**Crystals of space group Pa-3 compared by density, formation energy and volume per atom**

The following 8 crystals of space group Pa-3 were calculated with SevenNet-l3i5, using SevenNet. For each crystal the table shows the density, formation energy and volume per atom.

\begin{tabular}{lrrr}
\hline
crystal & density (g/cm³) & formation energy (eV/atom) & volume per atom (Å³) \\
\hline
PtSb2 & 10.362 & -0.49 & 23.428 \\
SnS2O6 & 3.333 & -1.23 & 15.434 \\
PtP2 & 8.959 & -0.71 & 15.880 \\
PdSe2 & 7.130 & -0.25 & 20.523 \\
PtBi2 & 12.797 & -0.25 & 26.517 \\
MoP2 & 4.958 & -0.20 & 17.628 \\
CuS2 & 4.335 & -0.11 & 16.301 \\
RuSe2 & 7.937 & -0.42 & 18.062 \\
\hline
\end{tabular}

Of all the crystals listed, PtBi2 has the largest volume per atom, at 26.517 Å³. The smallest value belongs to SnS2O6, at 15.434 Å³. The volume per atom and the density tend to go together in this table: a larger volume per atom usually comes with a higher density. Compare PdSe2 with PtP2. Although PdSe2 has the larger volume per atom (20.523 Å³ versus 15.880 Å³), its density of 7.130 g/cm³ is lower than the 8.959 g/cm³ of PtP2. Density here is computed as the mean atomic mass in u divided by the volume per atom in Å³, and then multiplied by 1.6605 to express it in g/cm³. The 3 crystals that contain platinum have a mean volume per atom of 21.942 Å³, compared with 17.590 Å³ for the others.